Computed Fermi velocity, degree of spin polarisation near the Fermi level and net spin moment per atom of crystals that contain iron

Below are 8 crystals that contain iron. Their Fermi velocity, degree of spin polarisation near the Fermi level and net spin moment per atom come from revPBE calculations carried out in SIESTA 5.4.2. Each crystal structure had been relaxed with PBE beforehand.

```
crystal,mean Fermi velocity (×10⁵ m/s),degree of spin polarisation (%),net moment per atom (μB)
ZnCdFeNi (Pmm2),3.5,50,0.8
AlFeNiRu (F-43m),2.5,63,1.0
FeNi3 (Cu3Au type),3.4,59,1.2
FeNiPt (P3m1),4.0,59,1.3
FeCo (CsCl type),4.3,50,2.3
FeCo (Cmme),2.8,68,2.2
FeCoNi2 (F-43m),2.2,72,1.4
Fe2CoNi (P4/mmm),2.4,74,2.0
```

The Fermi velocity ranges from 2.2 ×10⁵ m/s for FeCoNi2 to 4.3 ×10⁵ m/s for FeCo (CsCl type). A higher degree of spin polarisation near the Fermi level tends to go with a lower Fermi velocity in this table. For FeNiPt and ZnCdFeNi, the degree of spin polarisation near the Fermi level is 59 % and 50 %, and the Fermi velocity is 4.0 ×10⁵ m/s and 3.5 ×10⁵ m/s. Here the crystal with the higher degree of spin polarisation near the Fermi level has the higher Fermi velocity, against the tendency.